The table holds calculated substitution energy, distance to the site's neighbours and change in volume per atom. It covers 16 antimony-doped crystals that contain silicon. The calculations used SevenNet-0 in SevenNet 0.13.0.

| crystal | crystal structure | defect | substitution energy (eV) | mean distance to neighbours (Å) | change in volume (%) |
|---|---|---|---|---|---|
| YRu2Si2 | I4/mmm | Sb-doped, cell of 25 atoms | 1.123 | 2.60 | 2.776 |
| SiO2 | C2/c | Sb-doped, cell of 24 atoms | 5.798 | 2.00 | 8.109 |
| Ti6SiGe2 | P-62m | Sb-doped, cell of 54 atoms | 1.096 | 2.75 | 1.298 |
| Hf3Si2 | P4/mbm | Sb-doped, cell of 30 atoms | 0.953 | 2.86 | 1.820 |
| Si5GeN8 | I-4 | Sb-doped, cell of 28 atoms | 4.432 | 2.04 | 4.120 |
| Si3Ge3N8 | Cc | Sb-doped, cell of 28 atoms | 2.465 | 2.01 | 2.626 |
| Si7C | R3 | Sb-doped, cell of 32 atoms | 1.018 | 2.20 | 3.248 |
| Si | diamond | Sb-doped, cell of 54 atoms | 0.345 | 2.57 | 0.864 |
| HfNi2Si2 | I4/mmm | Sb-doped, cell of 25 atoms | 1.658 | 2.48 | 3.449 |
| SiGe2 | C2/m | Sb-doped, cell of 24 atoms | 0.456 | 2.61 | 2.023 |
| Co2NiSi6 | P-3m1 | Sb-doped, cell of 36 atoms | 0.916 | 2.45 | 2.252 |
| Mg2Si | antifluorite | Sb-doped, cell of 48 atoms | -0.485 | 2.93 | 1.381 |
| Si2Ge | Pm | Sb-doped, cell of 24 atoms | 0.388 | 2.59 | 2.217 |
| SiGe5 | Imm2 | Sb-doped, +1% biaxial strain in the (001) plane, cell of 30 atoms | 0.410 | 2.62 | 1.150 |
| Y2Al3SiSn | Cm | Sb-doped, cell of 28 atoms | -0.180 | 2.97 | 0.060 |
| SiGe4Sn5 | R3m | Sb-doped, cell of 30 atoms | 0.040 | 2.90 | 0.670 |

The distance to the site's neighbours and the change in volume per atom tend to move in opposite directions. A larger distance to the site's neighbours usually comes with a smaller change in volume per atom. Compare Sb-doped Hf3Si2 and Sb-doped Si. The distance to the site's neighbours of Sb-doped Hf3Si2 is larger: 2.86 Å against 2.57 Å. But its change in volume per atom is larger: 1.820 % against 0.864 %.

We treat neutral defects only. The reference for exchanged atoms is the pure elements.